The table lists the mean nearest-neighbour distance and formation energy of 14 crystals that contain tantalum, calculated with rev-vdW-DF2 in CP2K 2026.2. Unlike the other columns, the mean atomic mass follows directly from the formula.

```
crystal     structure  mean nearest-neighbour distance (Å)  mean atomic mass (u)  formation energy (eV/atom)
Hf2Ta3           C2/m                                 2.86                 180.0                      0.1075
TaTlSe4         P-6m2                                 2.74                 116.9                     −0.2224
Ta3WTe6Se2       P3m1                                 2.74                 137.5                     −0.3635
TaMo3Te6S2      P-6m2                                 2.68                 108.2                     −0.3749
TaAlSe4         P-6m2                                 2.60                  87.3                     −0.5903
Ta2Se3S          P3m1                                 2.57                 105.1                     −0.9123
HfTaSnS6         P3m1                                 2.54                  74.5                     −1.1316
TaW3Se2S6        Imm2                                 2.45                  90.2                     −0.9611
TaWS4            P2/m                                 2.44                  82.2                     −1.0205
Zr2TaC3         P-3m1                                 2.29                  66.6                     −0.9552
ZrTa2C3         P-3m1                                 2.25                  81.5                     −0.8807
Ta3C2           P-3m1                                 2.17                 113.4                     −0.6536
Ta2VC3          P-3m1                                 2.17                  74.8                     −0.6833
TaRuN2            P-6                                 2.03                  77.5                     −0.4147
```

Formation energy and mean atomic mass mostly rise together here. TaRuN2 runs against this: its formation energy is higher than that of Ta2Se3S (−0.4147 eV/atom against −0.9123 eV/atom), but its mean atomic mass is lower (77.5 u against 105.1 u). The formation energy is highest for Hf2Ta3 (0.1075 eV/atom) and lowest for HfTaSnS6 (−1.1316 eV/atom). Mean formation energy: −0.8801 eV/atom for the 5 crystals that contain sulfur, −0.5174 eV/atom for the rest.